Listed below are the change in volume per atom, maximum gap near the Fermi level and distance to the site's neighbours of 8 point defects in crystals that contain sulfur. All values are calculated, with AM05 as the method and SIESTA 5.4.2 as the program.

```
crystal     crystal structure                                                             defect  change in volume (%)  max. gap near the Fermi level (eV)  mean distance to neighbours (Å)
Rb2GeS3                  C2/m                                                           5.56% Br                   1.4                                1.03                            2.889
AgGaS2                  I-42d                                                             25% Zn                   0.8                                0.75                            2.349
PbS                 rock salt                                                           12.5% Au                  −0.9                                0.33                            2.926
CdS                     I-4m2  Li-doped, +2% biaxial strain in the (001) plane, cell of 32 atoms                  −1.3                                1.26                            2.477
LuSF                     R-3m                                                           12.5% Zr                  −1.7                                1.61                            2.603
AgPTeS                     Cc                                                           12.5% As                  −1.9                                0.22                            2.374
Na2AgBi3S6               C2/m                                         Zn-doped, cell of 24 atoms                  −3.8                                1.11                            2.599
MgHgS2                    R3m                    25% N, +1.5% biaxial strain in the (0001) plane                  −7.3                                0.39                            2.405
```

A comparison of maximum gap near the Fermi level and distance to the site's neighbours across the table reveals no clear trend. Of the crystals in the table, LuSF with 12.5% Zr has the largest maximum gap near the Fermi level, at 1.61 eV, and AgPTeS with 12.5% As the smallest, at 0.22 eV.